Calculated static permittivity, band gap and electronic permittivity for crystals of three elements

The following table covers 9 crystals of three elements and gives their static permittivity, band gap and electronic permittivity as calculated with PBEsol in VASP.

| crystal | static relative permittivity | band gap (eV) | electronic relative permittivity |
|---|---|---|---|
| TaIrSi (half-Heusler) | 25 | 0.756 | 17.71 |
| B2CS (R3m) | 10 | 0.773 | 8.25 |
| Li3AgCl4 (Pm-3m) | 21 | 1.529 | 3.66 |
| Rb2PdF6 (Fm-3m) | 6 | 2.261 | 2.34 |
| SrHgO2 (R-3m) | 7 | 2.275 | 3.85 |
| LiHS (Pmc2_1) | 5 | 3.314 | 3.28 |
| Sc3InO6 (Cm) | 19 | 3.502 | 4.64 |
| Li2CdCl4 (spinel) | 8 | 3.588 | 3.25 |
| Cs4I3Br (Im-3m) | 10 | 3.854 | 3.41 |

TaIrSi has the highest static permittivity in the table, at 25, and LiHS the lowest, at 5. Crystals with a higher electronic permittivity mostly have a higher static permittivity as well. B2CS and Li3AgCl4 go the other way. B2CS has the higher electronic permittivity, 8.25 against 3.66, and still its static permittivity is lower, 10 against 21.